Below are the outward shift of the neighbours, defect formation energy and maximum shift of a host atom of 13 point defects in crystals that contain beryllium. They were calculated with UPET 0.3.1, using PET-OMat-S.

```
crystal	crystal structure	defect	mean outward shift of neighbours (Å)	defect formation energy (eV)	max. shift of a host atom (Å)
ZnBe3O4	Amm2	Be-on-Zn antisite, cell of 32 atoms	-0.231	-2.988	0.246
BeCo	CsCl type	Be-on-Co antisite, cell of 32 atoms	0.044	0.493	0.059
Be3Cu	C2/m	Be vacancy (site 2 of 3), cell of 23 atoms	-0.042	0.638	0.190
TiBeNi2	P4/mmm	Be-on-Ni antisite, cell of 32 atoms	0.012	0.700	0.057
BeAl2Ni3	Cmmm	Be-on-Ni antisite (12-fold site), cell of 24 atoms	-0.003	1.081	0.087
MnBe2	P6_3/mmc	Be vacancy (site 1 of 2), cell of 35 atoms	-0.051	1.952	0.055
CaBe2Ge2	P4/nmm	Ca vacancy, cell of 29 atoms	-0.034	2.707	0.071
LiBeAs	P4/nmm	As vacancy, cell of 47 atoms	-0.067	2.742	0.249
ZnBeSe2	R3m	Zn vacancy, cell of 27 atoms	-0.159	2.926	0.224
Be3Cd3SeS5	P3m1	Be vacancy (site 3 of 3), cell of 35 atoms	0.353	3.402	0.464
ZnBeTeSe	Pmm2	Be-on-Te antisite, cell of 32 atoms	-0.251	4.144	0.670
Be4TeSe3	P-43m	Se vacancy, cell of 31 atoms	-0.147	4.855	0.161
BaBe3O4	P-62c	Be vacancy (4-fold site), cell of 63 atoms	0.310	6.961	0.387
```

The Be vacancy in Be3Cd3SeS5 had the largest outward shift of the neighbours in the table (0.353 Å), and the Be-on-Te antisite in ZnBeTeSe had the smallest outward shift of the neighbours (-0.251 Å). Comparing outward shift of the neighbours with maximum shift of a host atom for these crystals gave no clear tendency in either direction. The mean outward shift of the neighbours was -0.214 Å for the 3 crystals that contain zinc, and 0.037 Å for the rest.